Data set of crystals that contain hafnium: band gap, density and formation energy

The band gap, density and formation energy listed here for 12 crystals that contain hafnium are calculated values. We obtained them with AM05 in Quantum ESPRESSO. With AM05, calculated band gaps tend to come out smaller than measured values.

| crystal | structure | band gap (eV) | density (g/cm³) | formation energy (eV/atom) |
|---|---|---|---|---|
| Sc2HfGeO7 | Cm | 4.42 | 5.06 | -2.96 |
| HfSi5N8 | F-43m | 3.13 | 5.56 | -1.01 |
| HfGeO4 | P-42_1m | 2.50 | 7.98 | -2.45 |
| HfTiO4 | P-42_1m | 2.42 | 7.07 | -3.21 |
| Hf2N | CdI2 type | 0.00 | 13.51 | -1.31 |
| MgHf3N4 | Pm-3m | 0.00 | 11.50 | -1.71 |
| HfWO4 | P4/mmm | 0.00 | 11.56 | -2.36 |
| ZrHfCN | P4/mmm | 0.00 | 10.22 | -1.46 |
| Hf2NbC2N | P3m1 | 0.00 | 11.67 | -1.13 |
| Hf3CuN4 | Pm-3m | 0.00 | 12.37 | -1.32 |
| HfTa2CN2 | P3m1 | 0.00 | 14.67 | -1.11 |
| HfSnS4 | Cmmm | 0.00 | 5.19 | -0.79 |

Of the crystals listed, HfTa2CN2 has the highest density (14.67 g/cm³) and Sc2HfGeO7 the lowest (5.06 g/cm³). The density and the band gap mostly move in opposite directions: a higher density usually comes with a smaller band gap. HfGeO4 and HfSnS4 are an example where the tendency fails: the density of HfGeO4 is higher (7.98 g/cm³ against 5.19 g/cm³), and still its band gap, 2.50 eV, is larger than the 0.00 eV found for HfSnS4.